**Crystals of space group Imm2: lattice thermal conductivity at 300 K and minimum optical phonon frequency**

This table collects calculated lattice thermal conductivity at 300 K and minimum optical phonon frequency for 6 crystals of space group Imm2, obtained with PET-OMAD-S in UPET.

```
crystal    lattice thermal conductivity at 300 K (W/(m K))  min. optical phonon at Γ (cm⁻¹)
Cd2HgSeS2                                             1.83                            27.85
In5SbAs4                                              9.40                            38.92
Si9Pb                                                20.15                            52.21
ZnCd2S3                                              11.74                            52.87
AlIn2P3                                              28.28                            64.99
Si9Sn                                                26.00                            65.34
```

The lattice thermal conductivity at 300 K and the minimum optical phonon frequency tend to rise together: a higher lattice thermal conductivity at 300 K usually goes with a higher minimum optical phonon frequency. An exception is Si9Pb, whose lattice thermal conductivity at 300 K of 20.15 W/(m K) is higher than that of ZnCd2S3 (11.74 W/(m K)), while its minimum optical phonon frequency, 52.21 cm⁻¹, is lower than that of ZnCd2S3, 52.87 cm⁻¹.